### Table of longitudinal speed of sound, volume per atom and maximum zone-centre phonon frequency without LO shift for crystals of space group P4/mmm

The following table gathers 18 crystals of space group P4/mmm, together with their longitudinal speed of sound, volume per atom and maximum zone-centre phonon frequency without LO shift as calculated at the PET-MAD-S 1.6 level in UPET 0.3.1.

| crystal | longitudinal speed of sound (km/s) | volume per atom (Å³) | max. phonon at Γ, no LO shift (cm⁻¹) |
|---|---|---|---|
| HfTiN2 | 6.545 | 10.71 | 545.30 |
| NbMoC2 | 7.221 | 10.86 | 472.65 |
| HfWC2 | 5.881 | 11.15 | 663.64 |
| HfNbC2 | 6.834 | 11.75 | 614.87 |
| Al3CuRu2 | 6.449 | 13.15 | 391.38 |
| NbCu2Pt | 4.249 | 14.38 | 212.19 |
| CaPbF4 | 4.497 | 15.42 | 359.20 |
| AuPd | 3.527 | 16.32 | 180.67 |
| VAu3 | 3.349 | 16.60 | 241.48 |
| BaSrF4 | 4.840 | 17.96 | 339.07 |
| LaPd2Sn | 3.368 | 21.45 | 148.94 |
| La2MgTlAg4 | 2.824 | 23.77 | 165.91 |
| CdSnTeS | 3.820 | 26.58 | 162.94 |
| HgSnTeS | 3.288 | 27.02 | 161.50 |
| CdSnTeSe | 3.587 | 27.66 | 107.95 |
| CsHg4As3 | 2.092 | 28.91 | 134.97 |
| Cs2ScAgCl6 | 3.333 | 29.65 | 360.28 |
| Cs2GeSnI6 | 2.555 | 45.11 | 122.29 |

As a rule, though not without exceptions, the crystals whose longitudinal speed of sound is higher are those whose volume per atom is smaller. Not every pair follows the trend. Compare CdSnTeS and VAu3: the longitudinal speed of sound is 3.820 km/s for CdSnTeS and 3.349 km/s for VAu3, while the volume per atom is 26.58 Å³ and 16.60 Å³, so here the volume per atom is larger for the crystal whose longitudinal speed of sound is higher. A further exception is CdSnTeSe. Its longitudinal speed of sound of 3.587 km/s is higher than that of La2MgTlAg4, which has 2.824 km/s, but its volume per atom is larger, at 27.66 Å³ compared with 23.77 Å³. For the 3 crystals in the table that contain carbon, the longitudinal speed of sound averages 6.645 km/s. The other crystals have a mean longitudinal speed of sound of 3.888 km/s.